Calculated outward shift of the neighbours and maximum shift of a host atom of silicon vacancies in crystals that contain germanium

The outward shift of the neighbours and maximum shift of a host atom of 10 silicon vacancies in crystals that contain germanium are shown below. They were computed with LAMMPS at the Tersoff level.

| crystal | crystal structure | defect | mean outward shift of neighbours (Å) | max. shift of a host atom (Å) |
|---|---|---|---|---|
| Si9Ge | Cm | Si vacancy (site 6 of 9), cell of 29 atoms | -0.622 | 2.50 |
| Si13Ge | R3m | Si vacancy (site 6 of 13), cell of 41 atoms | -0.464 | 1.15 |
| Si5Ge2 | R3m | Si vacancy (site 4 of 10), cell of 41 atoms | -0.452 | 1.14 |
| Si3Ge7 | Imm2 | Si vacancy (next to 2 Ge and 2 Si), cell of 29 atoms | -0.187 | 0.58 |
| SiGe | Cm | Si vacancy (site 3 of 4), cell of 31 atoms | -0.387 | 0.56 |
| Si11Ge | C2 | Si vacancy (site 1 of 6), cell of 35 atoms | 0.207 | 0.24 |
| Si5Ge | C2/m | Si vacancy (site 3 of 3), cell of 35 atoms | 0.227 | 0.24 |
| SiGe3 | Cm | Si vacancy (site 3 of 3), cell of 35 atoms | 0.164 | 0.21 |
| Si5Ge7 | P3m1 | Si vacancy (site 4 of 5), cell of 47 atoms | 0.128 | 0.16 |
| Si3Ge2 | R3m | Si vacancy (site 6 of 6), cell of 39 atoms | 0.120 | 0.15 |

The table shows a tendency. The larger the maximum shift of a host atom, the smaller the outward shift of the neighbours, in most cases. The Si vacancy in Si5Ge goes against this tendency when set beside the Si vacancy in Si3Ge2. Its maximum shift of a host atom is larger (0.24 Å against 0.15 Å). Its outward shift of the neighbours is larger (0.227 Å against 0.120 Å).

The Si vacancy in Si11Ge is another exception. Its maximum shift of a host atom of 0.24 Å is larger than that of the Si vacancy in Si5Ge7 (0.16 Å), yet its outward shift of the neighbours of 0.207 Å is larger than the 0.128 Å of the Si vacancy in Si5Ge7. Of the crystals in the table, the Si vacancy in Si9Ge has the largest maximum shift of a host atom, at 2.50 Å. The Si vacancy in Si3Ge2 has the smallest, at 0.15 Å.